The formation energy, density and lattice parameter c given here for 8 crystals of space group I4/m that contain oxygen were obtained by calculation, with r2SCAN+rVV10 as the method and the unnamed code as the code.

```json
[
  {"crystal": "Ba2CaWO6", "formation energy (eV/atom)": -3.138, "density (g/cm³)": 6.73, "c (Å)": 8.410},
  {"crystal": "CaWPb2O6", "formation energy (eV/atom)": -2.205, "density (g/cm³)": 8.77, "c (Å)": 8.384},
  {"crystal": "ZrTiPb2O6", "formation energy (eV/atom)": -2.668, "density (g/cm³)": 8.28, "c (Å)": 8.123},
  {"crystal": "Sr2ZrTiO6", "formation energy (eV/atom)": -3.582, "density (g/cm³)": 5.32, "c (Å)": 8.090},
  {"crystal": "MgMoPb2O6", "formation energy (eV/atom)": -2.039, "density (g/cm³)": 8.41, "c (Å)": 8.016},
  {"crystal": "Ca2ZrTiO6", "formation energy (eV/atom)": -3.531, "density (g/cm³)": 4.34, "c (Å)": 7.998},
  {"crystal": "Sr2MgMoO6", "formation energy (eV/atom)": -2.963, "density (g/cm³)": 5.34, "c (Å)": 7.936},
  {"crystal": "Mg2ZrTiO6", "formation energy (eV/atom)": -3.027, "density (g/cm³)": 4.16, "c (Å)": 7.728}
]
```

As a broad tendency, the crystals with a higher formation energy are also the ones with a higher density, though not in every case. The tendency does not hold for Mg2ZrTiO6 and Sr2ZrTiO6. Here the crystal with the higher formation energy is Mg2ZrTiO6 (-3.027 eV/atom against -3.582 eV/atom), but the density of Mg2ZrTiO6 (4.16 g/cm³) is lower than that of Sr2ZrTiO6 (5.32 g/cm³). If the crystals that contain lead are taken separately, their 3 values of density average 8.49 g/cm³, whereas the others average 5.18 g/cm³. Looking at the density column, CaWPb2O6 stands at the top with 8.77 g/cm³, whereas Mg2ZrTiO6, at 4.16 g/cm³, has the lowest density of the table. The density grows steadily through the series Mg2ZrTiO6 4.16 g/cm³, Ca2ZrTiO6 4.34 g/cm³, Sr2ZrTiO6 5.32 g/cm³, where one element is replaced by the next one down its group.